# Computed mean nearest-neighbour distance and surface energy of films with (100) faces that contain bromine

The mean nearest-neighbour distance and surface energy shown here for 7 films with (100) faces that contain bromine were obtained by calculation, with PET-OMAD-S as the method and UPET as the program.

```json
[
  {"crystal": "CsSrBr3(100)", "crystal structure": "Pnma", "film": "8.4 Å", "mean nearest-neighbour distance (Å)": 3.04, "surface energy (J/m²)": 0.20},
  {"crystal": "PbBr2(100)", "crystal structure": "rutile", "film": "7.0 Å", "mean nearest-neighbour distance (Å)": 2.84, "surface energy (J/m²)": 0.13},
  {"crystal": "CsPbBr3(100)", "crystal structure": "I4/mcm", "film": "4.1 Å", "mean nearest-neighbour distance (Å)": 3.03, "surface energy (J/m²)": 0.19},
  {"crystal": "In2PBr(100)", "crystal structure": "Pmn2_1", "film": "8.3 Å", "mean nearest-neighbour distance (Å)": 2.61, "surface energy (J/m²)": 0.10},
  {"crystal": "AlSnBrN2(100)", "crystal structure": "I-4m2", "film": "5.5 Å", "mean nearest-neighbour distance (Å)": 2.03, "surface energy (J/m²)": 1.00},
  {"crystal": "Cs5Br4Cl(100)", "crystal structure": "I4/m", "film": "22.6 Å", "mean nearest-neighbour distance (Å)": 3.47, "surface energy (J/m²)": 0.11},
  {"crystal": "LiCuBr2(100)", "crystal structure": "Pmn2_1", "film": "4.0 Å", "mean nearest-neighbour distance (Å)": 2.37, "surface energy (J/m²)": 0.13}
]
```

If we set the surface energy against the mean nearest-neighbour distance, no clear pattern emerges for these crystals. The surface energy spans from 0.10 J/m² for In2PBr(100) up to 1.00 J/m² for AlSnBrN2(100).